The table below gives the density of states near the Fermi level and mean nearest-neighbour distance of 7 sheets that contain tin, all calculated with PBEsol in GPAW 26.7.0.

```
crystal	DOS within 0.2 eV of the Fermi level (states/eV per atom)	mean nearest-neighbour distance (Å)
MoSnTe4	0.68	2.79
TiTaSnSe6	0.21	2.54
TiTaSnS6	0.20	2.41
WSnS4	0.29	2.43
WSnSe4	0.44	2.56
WSnTe4	0.60	2.76
MoSnTe2S2	0.43	2.53
```

The density of states near the Fermi level ranges from 0.20 states/eV per atom for TiTaSnS6 up to 0.68 states/eV per atom for MoSnTe4. If you compare two crystals, the one with the larger mean nearest-neighbour distance usually has the higher density of states near the Fermi level as well. Take TiTaSnSe6 and WSnS4, which do not fit: the mean nearest-neighbour distance of TiTaSnSe6 is larger (2.54 Å, against 2.43 Å for WSnS4), whilst its density of states near the Fermi level is lower (0.21 states/eV per atom, against 0.29 states/eV per atom). With a mean nearest-neighbour distance of 2.54 Å, TiTaSnSe6 is very close to MoSnTe2S2 at 2.53 Å. Their density of states near the Fermi level is another matter, at 0.21 states/eV per atom and 0.43 states/eV per atom respectively. The mean density of states near the Fermi level is 0.57 states/eV per atom for the 3 crystals that contain tellurium and 0.28 states/eV per atom for all the others.